**The density of states near the Fermi level and work function of films that contain molybdenum from calculation**

Using SIESTA and PBE, we determined the density of states near the Fermi level and work function of 14 films that contain molybdenum. The table summarizes these results. The geometries were taken from an earlier relaxation with PBEsol.

| crystal | crystal structure | film | DOS within 0.2 eV of the Fermi level (states/eV per atom) | work function (eV) |
|---|---|---|---|---|
| PdPt3Mo2(110) | Pmm2 | 6.7 Å | 0.82 | 4.97 |
| Co3Mo(111) | Cu3Au type | 8.2 Å | 1.16 | 4.86 |
| NiPtMo(100) | Imm2 | 6.7 Å | 1.10 | 4.43 |
| RuMoGe2(100) | P2_1 | 14.7 Å | 0.73 | 4.37 |
| TiMoSi2(010) | P2_1/m | 8.0 Å | 0.80 | 4.33 |
| VMoN2(10-10) | P-3m1 | 4.8 Å | 0.53 | 4.30 |
| TaMoSi2Ge2(100) | C2/m | 8.1 Å | 0.58 | 4.10 |
| MoC(11-20) | WC type | 7.2 Å | 0.45 | 3.89 |
| WMo6(11-20) | R-3 | 11.7 Å | 0.72 | 3.87 |
| MoN(10-10) | NiAs type | 10.0 Å | 0.74 | 3.75 |
| TiMoN2(11-20) | P-6m2 | 7.1 Å | 0.64 | 3.62 |
| TaMoN2(11-20) | P3m1 | 9.2 Å | 0.37 | 3.56 |
| NbWMo(100) | Fmm2 | 7.9 Å | 1.00 | 3.52 |
| WMo(100) | Cmmm | 6.3 Å | 1.21 | 3.36 |

Within this set of crystals, the work function showed no clear dependence on the density of states near the Fermi level. A mean work function of 3.58 eV was found for the 3 crystals that contain tungsten, and one of 4.20 eV for the rest. The extremes of the work function were 4.97 eV for PdPt3Mo2(110) and 3.36 eV for WMo(100).